## Table of density of states near the Fermi level, outward shift of the neighbours and defect formation energy for point defects in crystals that contain tungsten

This table gives calculated values of the density of states near the Fermi level, outward shift of the neighbours and defect formation energy for 12 point defects in crystals that contain tungsten. All values come from PBE calculations run in VASP 6.6.1.

| crystal | crystal structure | defect | DOS within 0.4 eV of the Fermi level (states/eV per atom) | mean outward shift of neighbours (Å) | defect formation energy (eV) |
|---|---|---|---|---|---|
| ZrWBC | R3m | W-on-Zr antisite, cell of 28 atoms | 0.352 | -0.07 | 1.96 |
| TaW3Si8 | Pmmm | W vacancy (site 1 of 2), cell of 23 atoms | 0.286 | -0.05 | 3.86 |
| W3MoSi8 | Immm | Si vacancy (site 2 of 3), cell of 35 atoms | 0.296 | -0.03 | 2.52 |
| Cr2W2CN | P4mm | C-on-N antisite, cell of 24 atoms | 0.471 | -0.03 | 0.36 |
| TaW3N4 | Amm2 | N vacancy (next to 1 Ta and 5 W), cell of 23 atoms | 0.355 | -0.02 | 0.28 |
| TaWN2 | Imm2 | W-on-Ta antisite, cell of 32 atoms | 0.401 | 0.00 | 2.29 |
| WMo3Si4Ge4 | P4mm | W-on-Mo antisite (next to 5 Ge and 5 Si), cell of 24 atoms | 0.203 | 0.00 | 0.56 |
| TaNb2WC2 | P3m1 | C vacancy (next to 3 Nb and 3 Ta), cell of 23 atoms | 0.531 | 0.03 | 2.95 |
| WMoSi4 | Cmmm | Si-on-Mo antisite, cell of 36 atoms | 0.241 | 0.03 | 5.19 |
| TaW2N3 | P-6m2 | W vacancy, cell of 23 atoms | 0.245 | 0.05 | -2.12 |
| WN | WC type | W vacancy, cell of 35 atoms | 0.436 | 0.05 | -3.12 |
| NbWSi4 | C2/m | Si-on-W antisite, cell of 36 atoms | 0.249 | 0.07 | 3.55 |

The outward shift of the neighbours ranges from -0.07 Å for the W-on-Zr antisite in ZrWBC to 0.07 Å for the Si-on-W antisite in NbWSi4. If you sort the crystals by outward shift of the neighbours, the density of states near the Fermi level column shows no clear pattern.